### Defect formation energy and outward shift of the neighbours of point defects in crystals that contain silicon

For 11 point defects in crystals that contain silicon I calculated the defect formation energy and outward shift of the neighbours with SevenNet-0, using SevenNet 0.13.0, and collected the results below.

| crystal | crystal structure | defect | defect formation energy (eV) | mean outward shift of neighbours (Å) |
|---|---|---|---|---|
| Si4Ge7Sn | P3m1 | Ge vacancy (site 2 of 7), cell of 35 atoms | 0.35 | -0.396 |
| Si7Sn | P3m1 | Si vacancy (site 1 of 7), cell of 31 atoms | 2.41 | -0.118 |
| Hf2TiSi6 | C222 | Hf vacancy, cell of 35 atoms | 3.04 | -0.109 |
| CoNi2Si6 | P-3m1 | Ni-on-Si antisite (next to 1 Co and 3 Ni), cell of 36 atoms | -0.62 | 0.171 |
| HfCo2Si2 | I4/mmm | Hf vacancy, −1.5% biaxial strain in the (001) plane, cell of 24 atoms | 3.53 | 0.006 |
| Si14GeSn | Cm | Si vacancy (site 10 of 10), cell of 31 atoms | 1.18 | -0.241 |
| SiC | P6_3mc | Si vacancy (site 2 of 2), +4.5% biaxial strain in the (0001) plane, cell of 31 atoms | 7.55 | 0.218 |
| SiO2 | C2 | O vacancy (site 1 of 5), cell of 23 atoms | 5.70 | -0.173 |
| TiSiC2 | P6_3mc | Si-on-C antisite (next to 3 Si and 1 Ti), cell of 32 atoms | 1.66 | 0.377 |
| ZrTiCoSi2 | I-4m2 | Co-on-Si antisite, cell of 25 atoms | 0.70 | -0.067 |
| Si8Ge5Sn | R3m | Ge-on-Si antisite (site 1 of 8), cell of 42 atoms | -0.06 | 0.046 |

- The outward shift of the neighbours runs from -0.396 Å for the Ge vacancy in Si4Ge7Sn up to 0.377 Å for the Si-on-C antisite in TiSiC2.
- Sorting by defect formation energy tells little about outward shift of the neighbours. The two look unrelated in this set.
- Averaged over the 4 crystals that contain tin, the outward shift of the neighbours is -0.177 Å. For the rest it is 0.060 Å.

For the defect energies, atoms are exchanged with the pure elements, and the defects carry no charge.